The table covers 12 crystals of four elements. Its columns give the maximum atomic spin moment and formation energy, as calculated with PBEsol in GPAW. Unlike the other values, the mean atomic mass follows directly from the formula.

| crystal | structure | max. spin moment of an atom (μB) | formation energy (eV/atom) | mean atomic mass (u) |
|---|---|---|---|---|
| TiCoBi2O6 | Fm-3m | 0.420 | -1.5514 | 62 |
| RuPbTeO3 | Amm2 | 0.568 | -0.6303 | 81 |
| HfTi2WO8 | Cmm2 | 0.604 | -2.8592 | 49 |
| Sr2NbRuO6 | I4/m | 0.744 | -2.5278 | 47 |
| LiAlFe4Se8 | F-43m | 0.945 | -0.4038 | 64 |
| AlCoNiIr | Pmmm | 1.084 | -0.3196 | 84 |
| CaY2FeO6 | R-3 | 1.735 | -2.7405 | 37 |
| CrFeNiPt | Pmm2 | 2.424 | -0.1091 | 90 |
| Mn2Cu2AsP | P4mm | 2.690 | -0.1433 | 57 |
| Al2InFe3Co6 | Immm | 2.731 | -0.2046 | 57 |
| BaNbMnSb2 | I-4m2 | 3.007 | -0.3468 | 106 |
| MnInNiPd | F-43m | 3.588 | -0.1761 | 84 |

The table shows a tendency. The higher the formation energy, the larger the maximum atomic spin moment, in most cases. Compare RuPbTeO3 and CaY2FeO6. The formation energy is -0.6303 eV/atom for RuPbTeO3 and -2.7405 eV/atom for CaY2FeO6. The maximum atomic spin moment is 0.568 μB for RuPbTeO3 and 1.735 μB for CaY2FeO6. So RuPbTeO3 has the higher formation energy but the smaller maximum atomic spin moment. An additional exception involves CrFeNiPt and BaNbMnSb2. CrFeNiPt has a higher formation energy, with -0.1091 eV/atom against -0.3468 eV/atom for BaNbMnSb2. Its maximum atomic spin moment of 2.424 μB is nevertheless smaller than the 3.007 μB of BaNbMnSb2.